### Maximum gap near the Fermi level, distance to the site's neighbours, maximum atomic spin moment and change in volume per atom of point defects in crystals that contain indium

Using r2SCAN+rVV10 as implemented in the unnamed code, we computed the maximum gap near the Fermi level, distance to the site's neighbours, maximum atomic spin moment and change in volume per atom of 6 point defects in crystals that contain indium, and the table shows them side by side.

```
crystal	crystal structure	defect	max. gap near the Fermi level (eV)	mean distance to neighbours (Å)	max. spin moment of an atom (μB)	change in volume (%)
InSe	P-6m2	Re-doped, cell of 32 atoms	0.54	2.7715	2.52	-3.6
ScInO3	R3c	Ce-doped, cell of 40 atoms	3.49	2.3692	0.84	1.4
AlGaIn2O6	R3	Hg-doped, cell of 40 atoms	1.55	2.2307	0.19	3.4
InAlN2	P3m1	Cd-doped, +1.5% biaxial strain in the (0001) plane, cell of 36 atoms	1.16	2.2024	0.16	0.5
TaInO4	P2/c	Zn-doped, cell of 24 atoms	4.24	2.1041	0.13	-1.6
InCuO2	R-3m	P-doped, cell of 28 atoms	0.78	2.0196	0.11	4.5
```

Here maximum atomic spin moment and distance to the site's neighbours follow one and the same ranking from top to bottom, without exception. At the top stands Re-doped InSe, whose maximum atomic spin moment of 2.52 μB is the largest in the table. At the other end lies P-doped InCuO2, at 0.11 μB.